Results for crystals of space group P-43m: mean nearest-neighbour distance and heat capacity at 300 K

Listed here are the mean nearest-neighbour distance and heat capacity at 300 K of 16 crystals of space group P-43m, as obtained from PET-OMAD-S calculations run in UPET.

```
crystal,mean nearest-neighbour distance (Å),isobaric heat capacity at 300 K (J/(K·mol of atoms))
GaB3N4,1.65,11.8
GaB3P4,2.04,17.4
GaB3As4,2.15,19.5
Al3BP4,2.16,19.9
ZnBe3Se4,2.26,21.0
Ga4P3N,2.15,21.3
Al4SbP3,2.42,21.4
Li4Al4Si3Ge,2.55,21.6
MgZn3S4,2.34,22.4
Al3GaSb4,2.66,23.1
Li4Zn3CdAs4,2.56,23.3
Ga3InAs4,2.49,23.6
Zr3TiNi4Sn4,2.59,23.7
CaMg7Ge4,2.78,23.9
Cd4Se3S,2.57,23.9
Mg4AgPd3Sb4,2.72,24.3
```

In most cases, the crystals with a higher heat capacity at 300 K are also those with a larger mean nearest-neighbour distance. One exception is Ga3InAs4. Its heat capacity at 300 K is higher than that of Al3GaSb4 (23.6 J/(K·mol of atoms) against 23.1 J/(K·mol of atoms)), and still its mean nearest-neighbour distance, at 2.49 Å, is smaller than that of Al3GaSb4, at 2.66 Å. The heat capacity at 300 K ranges from 11.8 J/(K·mol of atoms) for GaB3N4 to 24.3 J/(K·mol of atoms) for Mg4AgPd3Sb4.